Density, formation energy and volume per atom of crystals that contain copper

For 8 crystals that contain copper, the following table gives the density, formation energy and volume per atom as calculated with PBEsol in GPAW 26.7.0. Keep in mind that the mean atomic mass column is taken from the formula, not from the calculations.

| crystal | structure | density (g/cm³) | formation energy (eV/atom) | mean atomic mass (u) | volume per atom (Å³) |
|---|---|---|---|---|---|
| Cu3Au2Sn | C2 | 12.8 | −0.0381 | 117.2 | 15.16 |
| TiNbCu2 | P2/m | 7.9 | −0.0010 | 67.0 | 14.10 |
| Al2Co5Cu3 | Pm | 7.8 | 0.0650 | 53.9 | 11.43 |
| Cu3Si | P-6m2 | 7.6 | 0.0392 | 54.7 | 11.99 |
| Al2CdCu | P-3m1 | 5.3 | 0.0258 | 57.5 | 18.06 |
| Ti2AlCu | P4mm | 5.2 | −0.2394 | 46.6 | 14.85 |
| Cu3AsSe2S2 | Cmm2 | 5.2 | −0.1748 | 61.0 | 19.55 |
| K3Cu3Sb2 | R-3m | 4.2 | −0.1908 | 68.9 | 27.01 |

- On the whole, crystals with a higher formation energy have a smaller volume per atom, though not every pair follows this.
- Not every crystal fits, though. Al2CdCu has a higher formation energy than Ti2AlCu (0.0258 eV/atom against −0.2394 eV/atom), yet a larger volume per atom (18.06 Å³ against 14.85 Å³).
- Of all the crystals in the table, Al2Co5Cu3 has the highest formation energy at 0.0650 eV/atom, while Ti2AlCu has the lowest formation energy at −0.2394 eV/atom.